Calculated values of maximum zone-centre phonon frequency without LO shift, volume per atom and longitudinal speed of sound for 11 crystals of three elements follow. All runs used PET-OMat-S in UPET.

```
crystal    structure  max. phonon at Γ, no LO shift (cm⁻¹)  volume per atom (Å³)  longitudinal speed of sound (km/s)
LiCrTe2        P-3m1                                   247                23.319                               3.982
BaZn3Ga         I4mm                                   158                22.764                               3.368
Mg3ZnSe4       Pm-3m                                   212                20.576                               4.902
Al2CS           P3m1                                   706                15.702                               8.039
TaAlCu2         P4mm                                   307                14.180                               4.730
CoMoGe         P-62m                                   297                13.534                               5.861
CoNi4Si10       C2/m                                   395                13.142                               6.496
AlMoC2         P-6m2                                   666                11.645                               7.669
Co2NiRu       P4/mmm                                   235                11.590                               5.662
TaVO4           Pnc2                                   841                11.397                               6.464
FeCo2Ni         P2/m                                   294                11.022                               5.608
```

The maximum zone-centre phonon frequency without LO shift ranges from 158 cm⁻¹ for BaZn3Ga to 841 cm⁻¹ for TaVO4. Longitudinal speed of sound and maximum zone-centre phonon frequency without LO shift mostly rise together here. Compare Co2NiRu and TaAlCu2: the longitudinal speed of sound is 5.662 km/s against 4.730 km/s, the maximum zone-centre phonon frequency without LO shift 235 cm⁻¹ against 307 cm⁻¹, so Co2NiRu combines a higher longitudinal speed of sound with a maximum zone-centre phonon frequency without LO shift that is lower. Likewise, Mg3ZnSe4 has a higher longitudinal speed of sound than LiCrTe2 (4.902 km/s against 3.982 km/s), while its maximum zone-centre phonon frequency without LO shift is lower: 212 cm⁻¹ against 247 cm⁻¹.